**Table of density and mean nearest-neighbour distance for crystals that contain nitrogen**

Calculations with PBE, run in Quantum ESPRESSO, provide the density and mean nearest-neighbour distance of the 12 crystals that contain nitrogen below. The formula gives the mean atomic mass directly. It is not an outcome of the calculations.

```
crystal,structure,mean atomic mass (u),density (g/cm³),mean nearest-neighbour distance (Å)
AlNO4,P6_3mc,17.5,1.9,1.4142
Ti2CN,R-3m,30.4,5.1,2.1415
Cr3CuN,Pm-3m,46.7,7.2,2.0486
Zr3VN4,Pm-3m,47.6,6.8,2.2604
Zr5NbN6,C2/m,52.8,7.4,2.2641
NbMoCN,P3m1,53.7,8.3,2.2060
TaNb2N3,C2/m,68.1,10.5,2.1823
CdGeAsN,P3m1,68.5,5.7,2.1109
SiPb2N4,Cc,71.2,8.5,1.9363
Hf3Mo2N5,Immm,79.7,11.9,2.2148
ZrHf2CN2,P-3m1,81.4,11.1,2.2966
Hf3MoN2,Amm2,109.9,12.5,2.1513
```

The table places Hf3MoN2 at the top in density with 12.5 g/cm³ and AlNO4 at the bottom with 1.9 g/cm³. In most pairs of crystals, the one with the higher mean atomic mass also has the higher density. Compared with Zr5NbN6, CdGeAsN has a higher mean atomic mass (68.5 u against 52.8 u) and still a density that is lower (5.7 g/cm³ against 7.4 g/cm³). Although the atoms of CdGeAsN are heavier, CdGeAsN is the less dense of the two, because its atoms take up more room: 20.13 Å³ per atom against 11.89 Å³ for Zr5NbN6.